Table of electronic permittivity and shear modulus for crystals of space group R3c

Below are calculated electronic permittivity and shear modulus for 14 crystals of space group R3c. Method: PBEsol, program: unnamed code.

| crystal | electronic relative permittivity | shear modulus (GPa) |
|---|---|---|
| MgSiO3 | 3.40 | 147.75 |
| ZnSiO3 | 4.06 | 146.00 |
| ScAlO3 | 4.23 | 103.33 |
| MgTiO3 | 5.15 | 83.90 |
| AlBiO3 | 6.21 | 80.03 |
| ScGaO3 | 4.69 | 77.77 |
| ScInO3 | 4.83 | 70.69 |
| NaTaO3 | 5.16 | 67.68 |
| CdTiO3 | 6.40 | 64.00 |
| YInO3 | 4.54 | 56.95 |
| AlGaS3 | 8.93 | 44.87 |
| AlInS3 | 8.35 | 39.38 |
| Li3BiSe3 | 7.47 | 13.91 |
| Li3BiTe3 | 8.98 | 9.83 |

On the whole, electronic permittivity goes down as shear modulus goes up: where the shear modulus is higher, the electronic permittivity tends to be lower. Compare AlBiO3 and YInO3: AlBiO3 has a shear modulus of 80.03 GPa and YInO3 one of 56.95 GPa, so AlBiO3 has the higher shear modulus. Its electronic permittivity is higher, though: 6.21 for AlBiO3, 4.54 for YInO3. MgSiO3 has the highest shear modulus in the table at 147.75 GPa, and Li3BiTe3 the lowest at 9.83 GPa.